# A look at crystals of 5 elements through their band gaps

Using Quantum ESPRESSO and the rVV10 method, we computed the band gaps for 8 crystals of 5 elements, and the table gathers them in one place. One column is different in kind: the mean atomic mass is simply worked out from the formula of each crystal.

| crystal | structure | mean atomic mass (u) | band gap (eV) |
|---|---|---|---|
| HgH4C3Br2N | P-1 | 37.7 | 2.241 |
| Ag2C2SN2O | Pm | 39.5 | 1.887 |
| H11C23S2O2F5 | P-1 | 11.1 | 1.569 |
| ScGeSnSbSe5 | P3m1 | 83.7 | 0.500 |
| Ta2Nb2Te3Se2S3 | P3m1 | 98.7 | 0.000 |
| Ta2W2Te3Se2S3 | P3m1 | 113.9 | 0.000 |
| Ta2Sn2TeSeS6 | P3m1 | 83.2 | 0.000 |
| Nb2Sn2TeSeS6 | P3m1 | 68.5 | 0.000 |

The 5 crystals that contain selenium have a mean band gap of 0.100 eV, while the rest average 1.899 eV. As a rule of thumb, the mean atomic mass runs against the band gap here. A crystal whose band gap is larger mostly has a mean atomic mass that is lower. Compare ScGeSnSbSe5 and Nb2Sn2TeSeS6: the band gap is larger for ScGeSnSbSe5 (0.500 eV, against 0.000 eV), while the mean atomic mass is higher (83.7 u, against 68.5 u). These results say nothing about whether each crystal can be made in practice, and some of the crystals exist only as calculated structures.